Table of mean nearest-neighbour distances: crystals that contain carbon

Listed here are the mean nearest-neighbour distances of 10 crystals that contain carbon, as obtained from r2SCAN calculations run in the unnamed code. One column, the mean atomic mass, comes from the formula rather than from the calculations.

```
crystal     structure  mean atomic mass (u)  mean nearest-neighbour distance (Å)
Ca3TiBi2C       P-6m2                  85.4                                 2.74
Hf6TaWC8       I4/mmm                  95.7                                 2.25
Ta2NbC3          Immm                  81.8                                 2.23
HfNb3C2N2       P-6m2                  63.7                                 2.22
TaWCN            Pmm2                  97.7                                 2.21
Ge3C            P-3m1                  57.5                                 2.10
Si3GeSn2C4        R3m                  44.2                                 2.01
Si3Sn2C3           Pm                  44.7                                 1.93
Ni5PdC2            C2                  53.0                                 1.89
La2BC3           Amm2                  54.1                                 1.78
```

- Of the crystals in the table, Ca3TiBi2C has the largest mean nearest-neighbour distance (2.74 Å) and La2BC3 the smallest (1.78 Å).
- In most cases, the crystals with a higher mean atomic mass are also those with a larger mean nearest-neighbour distance.
- One exception is La2BC3. Its mean atomic mass is higher than that of Si3GeSn2C4 (54.1 u against 44.2 u), and still its mean nearest-neighbour distance, at 1.78 Å, is smaller than that of Si3GeSn2C4, at 2.01 Å.

It should be remembered that not all of these crystals need be makeable. The calculations do not decide this, and some exist only on paper.